### Computed Debye temperature, Young's modulus, formation energy and Poisson's ratio of crystals that contain yttrium

The table below lists Debye temperature, Young's modulus, formation energy and Poisson's ratio for 14 crystals that contain yttrium. These are calculated values, obtained with PBEsol using VASP 6.6.1.

| crystal | structure | elastic Debye temperature (K) | Young's modulus (GPa) | formation energy (eV/atom) | Poisson's ratio |
|---|---|---|---|---|---|
| Y2Hf2O7 | C2/m | 297 | 83.61 | -3.595 | 0.3755 |
| YBiO3 | P3m1 | 313 | 112.06 | -2.427 | 0.3595 |
| LuYO3 | C2/m | 357 | 135.73 | -3.609 | 0.3552 |
| YHg | R-3m | 181 | 62.74 | -0.445 | 0.3304 |
| YInSi2O7 | C2 | 520 | 155.72 | -2.840 | 0.3231 |
| Y2C3N6 | C2/m | 512 | 120.32 | -0.877 | 0.3161 |
| Y4SeS3 | Pm-3m | 348 | 113.92 | -2.053 | 0.3090 |
| YScO3 | P6_3/mmc | 562 | 189.51 | -3.647 | 0.3061 |
| LaYCl6 | P-6 | 266 | 52.13 | -2.413 | 0.2810 |
| Y2ScInN4 | I-4m2 | 585 | 270.34 | -1.374 | 0.2468 |
| NaYS2 | R-3m | 365 | 78.39 | -1.892 | 0.2319 |
| YSc3InN5 | Imm2 | 691 | 318.69 | -1.556 | 0.2255 |
| YAlO3 | cubic perovskite | 797 | 362.00 | -3.343 | 0.2211 |
| Y2Sc3N5 | R-3m | 746 | 340.06 | -1.960 | 0.2038 |

On the whole, the Young's modulus rises along with the Debye temperature: where the Debye temperature is higher, the Young's modulus is usually higher too. An example that does not fit is NaYS2 against YBiO3: 365 K against 313 K in Debye temperature, but 78.39 GPa against 112.06 GPa in Young's modulus, so the Young's modulus of NaYS2 is lower. Splitting the table helps here: the 4 crystals that contain scandium average 646 K in Debye temperature, the others 396 K. YAlO3 has the highest Debye temperature, at 797 K, while YHg has the lowest, at 181 K.